The 7 crystals of space group Amm2 in the table come with their volume per atom and density. These are PBE results from VASP 6.6.1.

```
crystal     volume per atom (Å³)  density (g/cm³)
NaBSe2                     26.00            3.061
Mg3ZnIn2                   22.39            4.547
Al4NiCuPt2                 13.76            9.357
ZrTi3S5O3                  17.97            3.412
AlInCu                     17.70            6.423
TaNbO5                     14.10            5.951
Al2In2As3P                 25.58            4.377
```

The density ranges from 3.061 g/cm³ for NaBSe2 to 9.357 g/cm³ for Al4NiCuPt2. The density and the volume per atom tend to move in opposite directions. Mg3ZnIn2 breaks the pattern when set beside ZrTi3S5O3. Its density is higher (4.547 g/cm³ against 3.412 g/cm³). Its volume per atom, however, is larger (22.39 Å³ against 17.97 Å³). Why is Mg3ZnIn2 denser than ZrTi3S5O3 when it has more volume per atom? Its atoms are heavier on average. The mean atomic mass is 61.3 u for Mg3ZnIn2 and 36.9 u for ZrTi3S5O3. Since density is mass over volume per atom, that is the full explanation. 3 crystals in the table contain aluminium. Their mean density is 6.719 g/cm³, compared with 4.243 g/cm³ for the remaining ones.